# Computed density, mean nearest-neighbour distance and band gap for crystals that contain cadmium

We calculated the density, mean nearest-neighbour distance and band gap of 9 crystals that contain cadmium. The calculations used r2SCAN+rVV10 and were run in the unnamed code. Unlike the other columns, the mean atomic mass was not calculated. It is taken from the formula.

```
crystal             mean atomic mass (u)  density (g/cm³)  mean nearest-neighbour distance (Å)  band gap (eV)
Be4CdSe2S3 (R3m)                      40             3.86                               2.1588           2.54
MgZn2CdO4 (Amm2)                      41             5.18                               1.9801           1.12
Zn5CdTe6 (P3m1)                      100             5.72                               2.6491           1.51
MgZn3Cd2O6 (R3)                       45             5.75                               1.9897           1.11
CaCd2Sb2 (P-3m1)                     102             5.94                               2.9436           0.56
ZnCd2Hg3Te3S3 (Cm)                   114             6.59                               2.5275           0.00
In2CdSnO6 (P-6m2)                     56             6.80                               2.0649           0.00
Mn3CdGe2 (P6/mmm)                     70             6.81                               2.5409           0.00
Cd2TeSe (R-3m)                       108             7.14                               2.8949           0.00
```

In general, a higher density goes with a smaller band gap. An exception to the trend: Zn5CdTe6 has a higher density than MgZn2CdO4 (5.72 g/cm³ against 5.18 g/cm³), but a larger band gap (1.51 eV against 1.12 eV).